### Work function and density of states near the Fermi level for a set of films that contain nitrogen

The table lists the work function and density of states near the Fermi level of 10 films that contain nitrogen, calculated with WC in Quantum ESPRESSO 7.5. The geometries come from an earlier relaxation with PBEsol.

| crystal | crystal structure | film | work function (eV) | DOS within 0.2 eV of the Fermi level (states/eV per atom) |
|---|---|---|---|---|
| MgTa2CdN4(110) | – | 9 Å, Cd at the surface | 2.792 | 0.281 |
| ZrN(110) | rock salt | 9.7 Å | 2.693 | 0.343 |
| Ca2N(11-20) | R-3m | 8.9 Å | 2.343 | 0.349 |
| Zr2CN(11-20) | R-3m | 9.8 Å | 3.100 | 0.396 |
| TiN(001) | rock salt | 6.3 Å | 2.922 | 0.397 |
| TaN(10-10) | – | 8 Å, Ta at the surface | 3.987 | 0.406 |
| Ti2NbN3(110) | I4/mmm | 8.6 Å | 2.963 | 0.475 |
| TaMoN(100) | P4/nmm | 7.7 Å | 4.019 | 0.667 |
| Co2NF(010) | C2/m | 8.5 Å | 5.471 | 0.856 |
| V2N(110) | I4_1/amd | 7.0 Å | 3.621 | 0.936 |

Of the crystals in the table, V2N(110) has the highest density of states near the Fermi level at 0.936 states/eV per atom, and MgTa2CdN4(110) has the lowest, at 0.281 states/eV per atom. The density of states near the Fermi level generally follows the work function. A larger work function usually comes with a higher density of states near the Fermi level, though not in every case. One counterexample is MgTa2CdN4(110), whose work function of 2.792 eV is larger than that of Ca2N(11-20) (2.343 eV), although its density of states near the Fermi level, 0.281 states/eV per atom, is lower than the 0.349 states/eV per atom of Ca2N(11-20).